### Computed electron affinity, surface energy, ionisation energy and minimum direct gap of films with (010) faces

Below are 11 films with (010) faces. For each one, the table shows the electron affinity, surface energy, ionisation energy and minimum direct gap that come out of our PBEsol calculations in GPAW.

```
crystal	crystal structure	film	electron affinity (eV)	surface energy (J/m²)	ionisation energy (eV)	minimum direct gap (eV)
AlB2N3(010)	Cc	8.0 Å	2.922	2.288	5.358	2.534
In2O3(010)	Pbcn	8.3 Å	6.004	1.432	6.406	0.401
Al2GaAs3(010)	Imm2	12.1 Å	4.243	0.833	5.190	1.526
Al5InAs6(010)	Cm	18.3 Å	4.413	0.812	5.264	1.456
YTaO4(010)	P2/c	10.8 Å	3.534	0.744	7.629	4.191
YS2(010)	C2/m	4.3 Å	3.392	0.664	5.455	2.224
AlGa4InAs6(010)	Cm	18.2 Å	4.251	0.656	5.017	0.937
PbSO3(010)	P2_1/m	10.6 Å	2.848	0.533	5.808	2.960
AlIn2Sb2As(010)	Imm2	19.9 Å	4.250	0.465	4.608	0.357
Ge4TeSeS2(010)	Cm	4.0 Å	3.989	0.252	4.929	0.986
RbK2Cl3(010)	Immm	12.7 Å	1.218	0.119	6.160	4.942
```

If we scan the minimum direct gap column, RbK2Cl3(010) comes out on top and AlIn2Sb2As(010) ends up at the bottom. If we compare any two crystals, the one with the larger minimum direct gap most often has the smaller electron affinity.

Al5InAs6(010) breaks this: its minimum direct gap is 1.456 eV against 0.357 eV for AlIn2Sb2As(010), so it has the larger minimum direct gap, yet its electron affinity of 4.413 eV is larger than the 4.250 eV of AlIn2Sb2As(010). Now look at YTaO4(010) and AlB2N3(010), which give another exception. The minimum direct gap of YTaO4(010) is larger (4.191 eV versus 2.534 eV), but its electron affinity comes out larger than that of AlB2N3(010) (3.534 eV versus 2.922 eV). Averaging the minimum direct gap over the 4 crystals that contain indium gives 0.788 eV. Over the remaining crystals it gives 2.766 eV.